The table lists the densities of states near the Fermi level of 13 crystals of three elements, calculated with PW91 in GPAW 26.7.0. Structures were not relaxed with the method used here but earlier, with PBEsol. Mean atomic masses come straight from the formula, not from the calculations.

```
crystal,structure,DOS within 0.2 eV of the Fermi level (states/eV per atom),mean atomic mass (u)
Al4PN3,P3m1,0.05,22.62
MgCuBi,half-Heusler,0.19,98.94
CaNbO3,cubic perovskite,0.24,36.20
NbGeSb,P4/nmm,0.26,95.77
Au6Si2C,P-62m,0.34,138.89
Na4MgAu,I422,0.40,52.21
ZrTiN2,P4/mmm,0.41,41.78
Ni3Cu3Sn2,Amm2,0.52,75.52
TaNbMo3,Cm,0.54,112.34
Ti2CuAu,P4mm,0.55,89.06
Ni3Au3Sn2,Amm2,0.60,125.55
AgSnF6,P-1,0.60,42.57
YMnGa,P4/nmm,0.91,71.19
```

Of all the crystals listed, YMnGa has the highest density of states near the Fermi level (0.91 states/eV per atom) and Al4PN3 the lowest (0.05 states/eV per atom). Sorting by mean atomic mass does not bring the density of states near the Fermi level into any recognisable order for this set.